Surface energy and mean nearest-neighbour distance of films with (010) faces from calculation

The table below collects the calculated surface energy and mean nearest-neighbour distance of 8 films with (010) faces, obtained with PET-OMat-S+D3(BJ) in UPET 0.3.1.

```
crystal,crystal structure,film,surface energy (J/m²),mean nearest-neighbour distance (Å)
TaVO5(010),P2_1/m,9.3 Å,0.860,1.81
MgVO3(010),Cmcm,5.1 Å,1.003,1.84
Ti2NiPtSi2(010),Pmc2_1,7.2 Å,2.995,2.41
GaInAsP(010),Cm,8.2 Å,0.674,2.44
TaNbP2(010),Imm2,5.0 Å,3.362,2.46
LiAuTe4(010),P2/c,13.1 Å,0.487,2.69
BaSbBr(010),Fdd2,12.8 Å,0.385,3.05
BaCl2(010),Pnma,9.3 Å,0.384,3.05
```

As a rule, the mean nearest-neighbour distance tends to be smaller where the surface energy is higher. For TaNbP2(010), the surface energy of 3.362 J/m² exceeds the 0.860 J/m² of TaVO5(010), yet its mean nearest-neighbour distance is larger, 2.46 Å against 1.81 Å, contrary to the trend. With 3.362 J/m², TaNbP2(010) has the highest surface energy in the table, and BaCl2(010) has the lowest, at 0.384 J/m².